# Volume per atom and maximum atomic spin moment computed for a set of crystals of space group Pnma

Below are calculated volume per atom and maximum atomic spin moment for 15 crystals of space group Pnma. The method throughout is PBE+U, and the code is VASP. We list the mean atomic mass for reference only, since it comes from the formula and not from the calculations.

| crystal | volume per atom (Å³) | max. spin moment of an atom (μB) | mean atomic mass (u) |
|---|---|---|---|
| SrScCrO4 | 16.75 | 2.84 | 35.51 |
| LuCrO3 | 10.94 | 2.87 | 54.99 |
| LiYMnO4 | 13.01 | 2.94 | 30.68 |
| CrAuSiO4 | 11.88 | 2.95 | 48.72 |
| NaTiMnO4 | 11.35 | 3.84 | 27.11 |
| LiMnCO4 | 11.92 | 3.88 | 19.70 |
| MnAlFeO4 | 11.22 | 4.58 | 28.82 |
| MnCuSbO4 | 13.78 | 4.63 | 43.46 |
| LiMnAsO4 | 12.12 | 4.64 | 28.69 |
| CsEuCl3 | 36.41 | 6.74 | 78.24 |
| GdSO4F | 14.07 | 6.83 | 38.90 |
| GdPt2Ge | 18.92 | 6.90 | 155.01 |
| GdGaRh | 19.65 | 6.92 | 109.96 |
| GdZnRh | 19.56 | 6.92 | 108.51 |
| GdAl3Ni | 17.83 | 6.95 | 59.38 |

If you sort by mean atomic mass, you will see the volume per atom climb along with it for most of the crystals, though not for every one. Take LuCrO3 (mean atomic mass 54.99 u, volume per atom 10.94 Å³) and LiYMnO4 (mean atomic mass 30.68 u, volume per atom 13.01 Å³). The first has the higher mean atomic mass, but its volume per atom is smaller, which goes against the trend.